Computed maximum zone-centre phonon frequency without LO shift, elastic constant C11 and elastic constant C12 for crystals that contain yttrium

For 8 crystals that contain yttrium, the following table gives the maximum zone-centre phonon frequency without LO shift, elastic constant C11 and elastic constant C12 as calculated with PET-OMAD-S in UPET 0.3.1.

\begin{tabular}{lrrrr}
\hline
crystal & structure & max. phonon at Γ, no LO shift (cm⁻¹) & C11 (GPa) & C12 (GPa) \\
\hline
YGaPb & half-Heusler & 154.0 & 54 & 43.6 \\
KYTe2 & R-3m & 182.5 & 56 & 15.1 \\
Y3Mg2In & P-3m1 & 221.2 & 92 & 29.8 \\
YMg & CsCl type & 223.5 & 52 & 35.4 \\
YAl2 & cubic Laves & 383.6 & 156 & 33.7 \\
YSi2 & P6/mmm & 420.8 & 121 & 113.0 \\
Y6ScGaN8 & R-3m & 588.2 & 304 & 123.7 \\
LaYO3 & P-6m2 & 593.6 & 126 & 85.8 \\
\hline
\end{tabular}

Looking down the maximum zone-centre phonon frequency without LO shift column, the largest value belongs to LaYO3 (593.6 cm⁻¹) and the smallest to YGaPb (154.0 cm⁻¹). As a rule of thumb, the elastic constant C11 tends to be higher where the maximum zone-centre phonon frequency without LO shift is higher. There are exceptions. Not every crystal fits, though. YMg has a higher maximum zone-centre phonon frequency without LO shift than KYTe2 (223.5 cm⁻¹ against 182.5 cm⁻¹), yet a lower elastic constant C11 (52 GPa against 56 GPa). Y6ScGaN8 and LaYO3 are almost twins in maximum zone-centre phonon frequency without LO shift (588.2 cm⁻¹ and 593.6 cm⁻¹) but not in elastic constant C11, where they reach 304 GPa and 126 GPa.